Crystals of space group I4_1/amd and their formation energy, density and band gap

The table lists the formation energy, density and band gap of 7 crystals of space group I4_1/amd. All values were calculated with revTPSS in VASP.

| crystal | formation energy (eV/atom) | density (g/cm³) | band gap (eV) |
|---|---|---|---|
| CrB | -0.5722 | 6.40 | 0.00 |
| TiSe2 | -0.9858 | 5.20 | 0.00 |
| TiS2 | -1.1784 | 3.19 | 0.00 |
| TiO2 | -3.0354 | 3.79 | 2.11 |
| ThGeO4 | -2.8158 | 7.05 | 4.12 |
| HfGeO4 | -2.6360 | 7.50 | 4.33 |
| ThSiO4 | -3.3856 | 6.61 | 5.17 |

The highest density belongs to HfGeO4, at 7.50 g/cm³. The lowest density belongs to TiS2, at 3.19 g/cm³. The density and the band gap tend to rise together. A higher density usually comes with a larger band gap. Not every pair fits. For CrB the density is 6.40 g/cm³ and the band gap is 0.00 eV. For TiO2 they are 3.79 g/cm³ and 2.11 eV. The band gap of CrB is smaller, although its density is higher. Crystals that contain titanium: 3 entries, mean density 4.06 g/cm³. All others: mean density 6.89 g/cm³.